**Table of formation energy and mean nearest-neighbour distance for crystals that contain tungsten**

The formation energy and mean nearest-neighbour distance of 13 crystals that contain tungsten were calculated with PBEsol, using VASP, and are given in the table.

| crystal | structure | formation energy (eV/atom) | mean nearest-neighbour distance (Å) |
|---|---|---|---|
| Hf2WSiO8 | R3m | -2.631 | 1.7777 |
| W2SiGeO8 | Cmm2 | -1.993 | 1.8513 |
| ZrCu2WO6 | R-3 | -1.973 | 1.9609 |
| WMoO4 | P-42_1m | -2.033 | 1.9801 |
| Nb2VWO8 | Pmmm | -2.417 | 1.9853 |
| TaWO4 | I4_1md | -2.338 | 1.9903 |
| AlWB3 | Cm | -0.014 | 1.9929 |
| VCr2WN4 | P3m1 | -0.796 | 2.0494 |
| Zr2W3MoN6 | Cm | -0.851 | 2.1727 |
| WS2 | P4_2/mnm | -0.468 | 2.3558 |
| Co3Cu3W2 | Amm2 | 0.188 | 2.4720 |
| TaNbRu9W | P3m1 | -0.112 | 2.6960 |
| TaVW2 | P4/mmm | -0.038 | 2.7173 |

Crystals with a higher formation energy mostly have a larger mean nearest-neighbour distance, with some exceptions. W2SiGeO8 and Nb2VWO8 go against this: W2SiGeO8 has the higher formation energy (-1.993 eV/atom against -2.417 eV/atom) but the smaller mean nearest-neighbour distance (1.8513 Å against 1.9853 Å). Mean nearest-neighbour distance is largest for TaVW2 (2.7173 Å) and smallest for Hf2WSiO8 (1.7777 Å).